The table below lists the elastic constant C33 and shear modulus of 16 crystals that contain iridium. All values were calculated with MACE-MPA-0 in MACE.

```
crystal            C33 (GPa)  shear modulus (GPa)
Rb4CuIrC4 (P-3m1)     272.38                16.47
Ti4Cu3Ir (P4/mmm)     143.10                25.10
Ni3IrSi8 (P4/mmm)     226.18                45.87
Ti4FeCuIr2 (R-3m)     289.80                47.57
Ir2Si2Ge (I4/mmm)     287.58                49.60
Al3NiPtIr (P4mm)      224.05                57.33
TiIr2Mo5 (P-4m2)      314.26                66.50
AlCuIr (P3m1)         313.94                67.22
Fe2PdIr (P4/mmm)      240.45                82.65
CuIr (P-3m1)          310.89                92.02
AlInIr6 (P4/mmm)      352.39               103.86
Ir3RuO8 (R-3)         424.17               118.51
Co2Ir (CdI2 type)     444.96               137.04
FeAuIr6 (P4/mmm)      448.65               140.87
CrIr (P4/mmm)         473.27               176.93
IrRu (P4/mmm)         650.10               249.06
```

Of all the crystals in the table, IrRu has the highest elastic constant C33, at 650.10 GPa, and Ti4Cu3Ir has the lowest elastic constant C33, at 143.10 GPa. In this table, a higher elastic constant C33 mostly comes with a higher shear modulus. We should read this as a tendency, since not every pair of crystals follows it.

We can see an exception when we compare Rb4CuIrC4 with Al3NiPtIr. Rb4CuIrC4 has the higher elastic constant C33 (272.38 GPa against 224.05 GPa), and yet its shear modulus of 16.47 GPa is lower than the 57.33 GPa of Al3NiPtIr. On average, the elastic constant C33 is 249.05 GPa for the 3 crystals that contain titanium and 359.15 GPa for all the others.